### Crystals of space group I4_1md and their computed density, formation energy and mean nearest-neighbour distance

We computed density, formation energy and mean nearest-neighbour distance with MACE-MPA-0 in MACE for 12 crystals of space group I4_1md, and the table gives the results.

| crystal | density (g/cm³) | formation energy (eV/atom) | mean nearest-neighbour distance (Å) |
|---|---|---|---|
| ReMoB2 | 12.4 | -0.3199 | 2.065 |
| HfSiO4 | 7.3 | -3.0938 | 1.819 |
| GeSnO4 | 6.3 | -1.7626 | 1.931 |
| ZrSnO4 | 5.8 | -2.5997 | 2.104 |
| TaMoSi2Ge2 | 9.0 | -0.2787 | 2.668 |
| WAs | 13.4 | 0.1623 | 2.543 |
| TaAlO4 | 7.1 | -3.0737 | 1.924 |
| ZrTiO4 | 4.7 | -3.3002 | 1.985 |
| HfSnO4 | 7.9 | -2.7289 | 2.093 |
| HfTiO4 | 6.9 | -3.4224 | 1.983 |
| TiGeO4 | 5.0 | -2.4618 | 1.914 |
| NbN | 8.1 | -0.9914 | 2.232 |

As a rule, crystals with a higher formation energy here also have a higher density, though not every pair follows it. The tendency does not hold for TiGeO4 and HfSiO4. The formation energy is -2.4618 eV/atom for TiGeO4 and -3.0938 eV/atom for HfSiO4, while the density is 5.0 g/cm³ and 7.3 g/cm³ respectively, so the density of TiGeO4 is lower. Averaged over the 8 crystals that contain oxygen, the formation energy is -2.8054 eV/atom, compared with -0.3569 eV/atom for the rest.